**Distance to the site's neighbours, change in volume per atom and substitution energy of arsenic-doped crystals that contain sulfur**

This brief covers 7 arsenic-doped crystals that contain sulfur. For each, it gives distance to the site's neighbours, change in volume per atom and substitution energy. The values come from r2SCAN calculations run in the unnamed plane-wave code.

| crystal | crystal structure | defect | mean distance to neighbours (Å) | change in volume (%) | substitution energy (eV) |
|---|---|---|---|---|---|
| CdCu2SiS4 | Pmn2_1 | As-doped, cell of 32 atoms | 2.3967 | 1.156 | 1.8 |
| GeSnSeS3 | C2/m | As-doped, cell of 24 atoms | 2.6315 | 1.082 | 1.7 |
| CdCu2GeS4 | Pmn2_1 | As-doped, cell of 32 atoms | 2.4027 | 0.958 | 1.6 |
| Cd5HgS6 | P3m1 | As-doped, cell of 36 atoms | 2.5943 | 0.627 | 2.6 |
| Zn3Hg2S5 | R3m | As-doped, cell of 30 atoms | 2.4105 | 0.610 | 2.5 |
| Ba4Se3S5 | P1 | As-doped, cell of 36 atoms | 2.3680 | 0.565 | 1.6 |
| ThSiS | I4/mmm | As-doped, cell of 30 atoms | 2.9750 | 0.201 | −1.0 |

The largest distance to the site's neighbours belongs to As-doped ThSiS, at 2.9750 Å. The smallest belongs to As-doped Ba4Se3S5, at 2.3680 Å. There is no clear pattern between the distance to the site's neighbours and the change in volume per atom in this data. As-doped CdCu2SiS4 and As-doped Zn3Hg2S5 have nearly the same distance to the site's neighbours: 2.3967 Å and 2.4105 Å. Their changes in volume per atom differ clearly: 1.156 % and 0.610 %.

The defects are neutral. Their energies refer to atoms exchanged with the pure elements.